The table below gives the mean nearest-neighbour distance and net spin moment per atom of 6 crystals that contain aluminium, all calculated with PBEsol in VASP.

| crystal | structure | mean nearest-neighbour distance (Å) | net moment per atom (μB) |
|---|---|---|---|
| EuAl2 | cubic Laves | 2.972 | 2.321 |
| LaAlFe2O6 | R3 | 1.965 | 0.000 |
| AlNiF5 | Immm | 1.810 | 0.000 |
| TbYAl4 | P6/mmm | 2.786 | 0.999 |
| Al3CoCu2 | P4/mmm | 2.503 | 0.056 |
| MnAlCoNi | P4mm | 2.456 | 1.138 |

On the whole, crystals with a larger mean nearest-neighbour distance also have a larger net spin moment per atom, though not without exceptions. TbYAl4 has a larger mean nearest-neighbour distance than MnAlCoNi (2.786 Å against 2.456 Å), but its net spin moment per atom, 0.999 μB, is smaller than that of MnAlCoNi, 1.138 μB.